Using the unnamed code at the PBE+D3(BJ) level, we calculated the layer spacing, energy above the bulk and effective hole mass of 8 sheets that contain selenium. The table summarizes the results.

| crystal | form | layer spacing (Å) | energy above the bulk (J/m²) | hole mass (mₑ) |
|---|---|---|---|---|
| Bi3SbTe5Se | 3 layers | 10.0880 | 0.43 | 0.6 |
| InBiSe3 | 3 layers | 9.3378 | 0.41 | 0.5 |
| ZrHf2Se4S2 | 2 layers | 6.0120 | 0.44 | 0.2 |
| W2SeS3 | 3 layers | 6.1781 | 0.61 | 0.9 |
| MoSe2 | 3 layers | 6.3775 | 0.58 | 0.9 |
| GeSnSe3S | 2 layers | 5.8652 | 0.38 | 0.3 |
| ZnCd3Se4 | 2 layers | 4.8678 | 0.50 | 0.6 |
| WMoSe3S | 3 layers | 6.3323 | 0.60 | 1.0 |

In most cases, the effective hole mass is larger where the energy above the bulk is higher. Compared with InBiSe3, ZrHf2Se4S2 has a higher energy above the bulk, 0.44 J/m² against 0.41 J/m², and nevertheless a smaller effective hole mass, 0.2 mₑ against 0.5 mₑ. W2SeS3 has the highest energy above the bulk in the table at 0.61 J/m², while GeSnSe3S has the lowest at 0.38 J/m².